Mean nearest-neighbour distance and band gap of crystals that contain antimony

Listed below are the mean nearest-neighbour distance and band gap of 11 crystals that contain antimony, as calculated with rVV10 in Quantum ESPRESSO 7.5. No calculation is needed for the mean atomic mass, which follows from the formula alone.

| crystal | mean nearest-neighbour distance (Å) | band gap (eV) | mean atomic mass (u) |
|---|---|---|---|
| LaSb (rock salt) | 3.289 | 0.000 | 130.3 |
| SiPbSb2 (R3m) | 2.720 | 0.000 | 119.7 |
| ScGeSnSbTe5 (P3m1) | 3.009 | 0.435 | 110.7 |
| GaInSb2 (P3m1) | 2.755 | 0.000 | 107.0 |
| GeSb2Te2Se2 (R3m) | 2.925 | 0.329 | 104.2 |
| Ge2BiSbSe5 (P3m1) | 2.805 | 0.000 | 96.8 |
| ScSn2SbSe5 (P3m1) | 2.858 | 0.363 | 88.8 |
| Ga3GeSbSe7 (P3m1) | 2.688 | 0.000 | 79.7 |
| ScGe2SbSe5 (P3m1) | 2.774 | 0.614 | 78.5 |
| TiCoSb (half-Heusler) | 2.566 | 1.045 | 76.2 |
| Li3Sb (Fm-3m) | 2.847 | 0.733 | 35.6 |

Crystals with a larger band gap mostly have a lower mean atomic mass, though not every pair follows this. Not every pair follows this. ScGeSnSbTe5 has a larger band gap than Ga3GeSbSe7, 0.435 eV against 0.000 eV, yet its mean atomic mass is higher: 110.7 u against 79.7 u.